## Calculated density of states near the Fermi level, density, formation energy and volume per atom for crystals that contain chlorine

For 6 crystals that contain chlorine we calculated the density of states near the Fermi level, density, formation energy and volume per atom with rVV10 in VASP, and the table collects those values.

| crystal | structure | DOS within 0.2 eV of the Fermi level (states/eV per atom) | density (g/cm³) | formation energy (eV/atom) | volume per atom (Å³) |
|---|---|---|---|---|---|
| Au2Bi2PNCl2 | R3m | 0.335 | 7.7 | 0.155 | 24.97 |
| AgAuTcCl6 | R3 | 1.038 | 5.0 | −0.610 | 22.78 |
| VSnAs2Cl2 | P2/m | 0.564 | 4.7 | −0.532 | 22.86 |
| InAgTcCl6 | R3 | 0.847 | 4.1 | −0.874 | 23.82 |
| LiAgTcCl6 | R3 | 1.203 | 3.6 | −1.020 | 22.07 |
| VMoCl6 | P-31m | 0.586 | 3.2 | −1.235 | 23.46 |

So formation energy and density tend to rise together, and a higher formation energy generally means a higher density. Against the trend, VSnAs2Cl2 has a higher formation energy than AgAuTcCl6, −0.532 eV/atom against −0.610 eV/atom, and a density that is lower, 4.7 g/cm³ against 5.0 g/cm³.